## A look at niobium vacancies in crystals that contain selenium through their outward shift of the neighbours and defect formation energy

What follows is a table of 6 niobium vacancies in crystals that contain selenium. For each, the outward shift of the neighbours and defect formation energy come from calculations with r2SCAN+D3(BJ), carried out in VASP 6.6.1.

| crystal | crystal structure | defect | mean outward shift of neighbours (Å) | defect formation energy (eV) |
|---|---|---|---|---|
| NbWSe3S | P3m1 | Nb vacancy, cell of 23 atoms | 0.06 | 5.031 |
| Nb2WMoSe8 | Pmm2 | Nb vacancy (site 1 of 2), cell of 23 atoms | 0.05 | 5.304 |
| NbMoSe2S2 | P3m1 | Nb vacancy, cell of 23 atoms | 0.05 | 4.918 |
| NbWSe4 | P-6m2 | Nb vacancy, cell of 23 atoms | 0.03 | 4.510 |
| NbSe2 | P6_3/mmc | Nb vacancy, cell of 23 atoms | 0.03 | 1.648 |
| Nb2Se3S | P3m1 | Nb vacancy (next to 6 Se), cell of 23 atoms | 0.02 | 4.580 |

The outward shift of the neighbours and the defect formation energy are broadly linked, in that crystals with a larger outward shift of the neighbours mostly show a higher defect formation energy. The tendency does not hold everywhere. Compared with the Nb vacancy in Nb2Se3S, the Nb vacancy in NbSe2 has a larger outward shift of the neighbours (0.03 Å against 0.02 Å) but a lower defect formation energy (1.648 eV against 4.580 eV).

The defect formation energy ranges from 1.648 eV for the Nb vacancy in NbSe2 up to 5.304 eV for the Nb vacancy in Nb2WMoSe8. If we separate the 3 crystals that contain tungsten from the rest, the mean defect formation energy comes to 4.948 eV for that group and 3.715 eV for the others. All defects are treated as neutral, with energies given for atoms exchanged with the pure elements.